### Computed density and volume per atom for crystals that contain nitrogen

For 14 crystals that contain nitrogen, the density and volume per atom given here were obtained from PBE calculations carried out with VASP. Unlike the other columns, the mean atomic mass is derived from the formula rather than calculated.

| crystal | structure | density (g/cm³) | volume per atom (Å³) | mean atomic mass (u) |
|---|---|---|---|---|
| ZrTa2N4 | I4/mmm | 10.43 | 11.6 | 72.7 |
| HoMoN2 | P3m1 | 8.57 | 14.0 | 72.2 |
| CuWN2 | P-6m2 | 9.01 | 12.7 | 68.8 |
| ZnSn2N2 | Cmmm | 4.45 | 24.7 | 66.2 |
| Zr2MnN2 | I4/mmm | 7.09 | 12.4 | 53.1 |
| Ge4N3 | I-4 | 4.95 | 15.9 | 47.5 |
| Ni2N | cubic Laves | 6.62 | 11.0 | 43.8 |
| GaN | I4/mmm | 7.15 | 9.7 | 41.9 |
| B4As3N | Cm | 4.96 | 11.8 | 35.3 |
| Ca3Si2N | P4mm | 1.79 | 29.4 | 31.7 |
| Sc3B2N | P6/mmm | 2.73 | 17.3 | 28.4 |
| Li2GeN | Immm | 3.10 | 13.4 | 25.1 |
| NaCNO | R3m | 1.82 | 14.8 | 16.3 |
| CaLi6N2 | P-6m2 | 1.38 | 14.7 | 12.2 |

- There is a general tendency for the density to be lower in crystals whose volume per atom is larger.
- The tendency does not hold for every pair. HoMoN2 has the larger volume per atom (14.0 Å³ against 11.8 Å³ for B4As3N), yet its density of 8.57 g/cm³ is higher than that of B4As3N, at 4.96 g/cm³.
- The atoms of HoMoN2 are heavier on average than those of B4As3N, 72.2 u compared with 35.3 u, and this is why HoMoN2 is the denser crystal although its volume per atom is larger. Density is simply mean atomic mass divided by volume per atom.
- A further exception concerns CuWN2 and Ni2N: CuWN2 has the larger volume per atom of the two, 12.7 Å³ against 11.0 Å³, yet its density is higher than that of Ni2N, with 9.01 g/cm³ compared with 6.62 g/cm³.
- Although CuWN2 has the larger volume per atom, it is the denser of the two because its atoms are heavier on average, at 68.8 u against 43.8 u for Ni2N. Density is the mean atomic mass divided by the volume per atom, so this difference in mass accounts for the result.
- Although the volume per atom of ZrTa2N4 (11.6 Å³) is almost equal to that of B4As3N (11.8 Å³), their densities differ markedly, at 10.43 g/cm³ and 4.96 g/cm³.